Computed volume per atom, shear modulus and bulk modulus for crystals of space group Cm

This memo covers 19 crystals of space group Cm. Their volume per atom, shear modulus and bulk modulus come from PET-OMAD-S calculations run in UPET 0.3.1 and are given in the table that follows.

<table>
<tr><th>crystal</th><th>volume per atom (Å³)</th><th>shear modulus (GPa)</th><th>bulk modulus (GPa)</th></tr>
<tr><td>ZnCd6Te6Se</td><td>32.39</td><td>15</td><td>42.46</td></tr>
<tr><td>Zr2HfN3</td><td>11.60</td><td>146</td><td>230.54</td></tr>
<tr><td>SiGe2Sn3C6</td><td>13.63</td><td>101</td><td>152.67</td></tr>
<tr><td>Cd4TeS3</td><td>26.90</td><td>16</td><td>52.96</td></tr>
<tr><td>Ta5Sb3As</td><td>19.87</td><td>67</td><td>115.91</td></tr>
<tr><td>Ga4In2As3P3</td><td>23.09</td><td>35</td><td>65.70</td></tr>
<tr><td>SiGe11</td><td>22.52</td><td>40</td><td>66.23</td></tr>
<tr><td>In2Sb2Te5Se</td><td>29.62</td><td>17</td><td>35.44</td></tr>
<tr><td>ZrSiGe4Sn2</td><td>24.59</td><td>20</td><td>59.01</td></tr>
<tr><td>Ge3Sn2Te4Se</td><td>27.51</td><td>22</td><td>37.26</td></tr>
<tr><td>Ti2Nb2MoN5</td><td>9.92</td><td>106</td><td>282.43</td></tr>
<tr><td>Si3Ge6Sn2Pb</td><td>25.03</td><td>28</td><td>58.15</td></tr>
<tr><td>Ge3C</td><td>16.80</td><td>59</td><td>100.71</td></tr>
<tr><td>Si9Ge2Sn</td><td>21.44</td><td>43</td><td>77.82</td></tr>
<tr><td>Al6Ga4InBSb12</td><td>28.17</td><td>27</td><td>51.70</td></tr>
<tr><td>Al8Cu4AgIr3</td><td>14.69</td><td>38</td><td>137.02</td></tr>
<tr><td>YAlGaInN4</td><td>13.73</td><td>46</td><td>140.10</td></tr>
<tr><td>Si4Ge4SnC</td><td>19.50</td><td>45</td><td>83.26</td></tr>
<tr><td>ZnCd3Se4</td><td>26.63</td><td>17</td><td>53.04</td></tr>
</table>

The bulk modulus spans a range from 35.44 GPa for In2Sb2Te5Se up to 282.43 GPa for Ti2Nb2MoN5. The table shows an inverse tendency between bulk modulus and volume per atom. A higher bulk modulus mostly comes with a smaller volume per atom.

A counterexample: ZnCd6Te6Se (bulk modulus 42.46 GPa, volume per atom 32.39 Å³) and In2Sb2Te5Se (bulk modulus 35.44 GPa, volume per atom 29.62 Å³). The bulk modulus of ZnCd6Te6Se is higher, yet its volume per atom is larger. The 3 crystals that contain nitrogen have a mean bulk modulus of 217.69 GPa. The others average 74.33 GPa.